Calculated Poisson's ratio, volume per atom and density of crystals that contain selenium

The table lists the Poisson's ratio, volume per atom and density of 8 crystals that contain selenium, calculated with PET-OMat-S+D3(BJ) in UPET. Unlike the other columns, the mean atomic mass is not calculated but taken from the formula.

| crystal | structure | Poisson's ratio | volume per atom (Å³) | density (g/cm³) | mean atomic mass (u) |
|---|---|---|---|---|---|
| Sb4Te3Se3 | P2/m | 0.2573 | 29.05 | 6.3 | 111 |
| In8Se5S3 | Pm | 0.2741 | 28.32 | 5.2 | 88 |
| Hg2SeS | Pmc2_1 | 0.3770 | 27.72 | 7.7 | 128 |
| Sb4Te2Se3S | Pm | 0.2847 | 27.62 | 6.1 | 101 |
| Sn5Se7S3 | Cm | 0.2750 | 24.89 | 5.5 | 83 |
| Ga2In4Se3S3 | Cm | 0.2689 | 24.42 | 5.3 | 78 |
| Al2SeS | P6_3mc | 0.2563 | 22.95 | 3.0 | 41 |
| TiSn3SeS7 | P3m1 | 0.2776 | 22.08 | 4.4 | 59 |

Crystals with a larger volume per atom tend to have a higher mean atomic mass. The tendency does not hold for Sb4Te3Se3 and Hg2SeS. Although Sb4Te3Se3 has a larger volume per atom, 29.05 Å³ against 27.72 Å³, its mean atomic mass of 111 u is lower than the 128 u of Hg2SeS. The values of volume per atom span from 29.05 Å³ for Sb4Te3Se3 down to 22.08 Å³ for TiSn3SeS7.

Calculations of this kind do not show whether all of these crystals can be made. Some of them exist only on paper.